Net spin moments per atom across crystals that contain manganese

This table covers 9 crystals that contain manganese. It shows net spin moments per atom. These were computed with r2SCAN+rVV10, using VASP. These calculations start from structures relaxed with LDA. Unlike the other columns, the mean atomic mass is not computed. The formula gives it. Not all of these crystals need to exist in practice. Calculations like these do not settle that, and some are only on paper.

```
crystal              net moment per atom (μB)  mean atomic mass (u)
Mn3ZnN (Pm-3m)                           1.70                  48.8
MnFeCo3Pd3 (Pmmm)                        1.63                  75.9
MnFeCo3Ni3 (Pmmm)                        1.62                  58.0
Mn4CoIr3Si4 (Pm)                         1.23                  80.6
Mn2CoIrSi2 (Pmc2_1)                      1.22                  69.5
Mn4Co3IrSi4 (Pm)                         1.22                  58.4
MnCrGa2 (Heusler)                        1.16                  61.6
MgMn2Se4 (spinel)                        1.14                  64.3
MnCrGe2 (Heusler)                        0.72                  63.0
```

There is no clear link between net spin moment per atom and mean atomic mass in these data. MnFeCo3Pd3 and MnFeCo3Ni3 have nearly the same net spin moment per atom: 1.63 μB and 1.62 μB. Their mean atomic mass differs clearly: 75.9 u against 58.0 u.